## Crystals that contain tin: minimum direct gap and formation energy

The table below lists 12 crystals that contain tin with their minimum direct gap and formation energy, all calculated with r2SCAN in GPAW.

\begin{tabular}{lrr}
\hline
crystal & minimum direct gap (eV) & formation energy (eV/atom) \\
\hline
CdSnO3 (R3m) & 0.169 & -1.371 \\
ZnAg2SnS4 (I-4) & 0.941 & -0.519 \\
CaSn2PbO6 (Fm-3m) & 2.431 & -1.942 \\
Zn2SiSnO6 (P2\_1/c) & 2.977 & -1.949 \\
GaSnF5 (Immm) & 4.366 & -2.593 \\
WSn2 (P6\_222) & 0.538 & 0.560 \\
SnO2 (I4/mmm) & 2.530 & -1.364 \\
SnO2 (P3\_121) & 2.399 & -1.475 \\
ZnSnN2 (P2\_1/c) & 0.483 & -0.026 \\
RbSn2P3O12 (R-3) & 4.584 & -2.238 \\
K2SnI6 (Fm-3m) & 0.293 & -1.129 \\
Sn2SO5 (C2/m) & 3.171 & -1.385 \\
\hline
\end{tabular}

The minimum direct gap and the formation energy tend to move in opposite directions in this table. An exception to this is ZnAg2SnS4 compared with CdSnO3. Its minimum direct gap is larger (0.941 eV against 0.169 eV), and still its formation energy (-0.519 eV/atom) is higher than that of CdSnO3 (-1.371 eV/atom). The trend also fails for WSn2 and K2SnI6. For WSn2 the minimum direct gap is 0.538 eV, against 0.293 eV for K2SnI6, so its minimum direct gap is larger. Its formation energy, however, is higher: 0.560 eV/atom compared with -1.129 eV/atom. The formation energy ranges from -2.593 eV/atom for GaSnF5 up to 0.560 eV/atom for WSn2. Of these crystals, 7 contain oxygen. Their mean formation energy is -1.675 eV/atom, while the others have a mean of -0.741 eV/atom.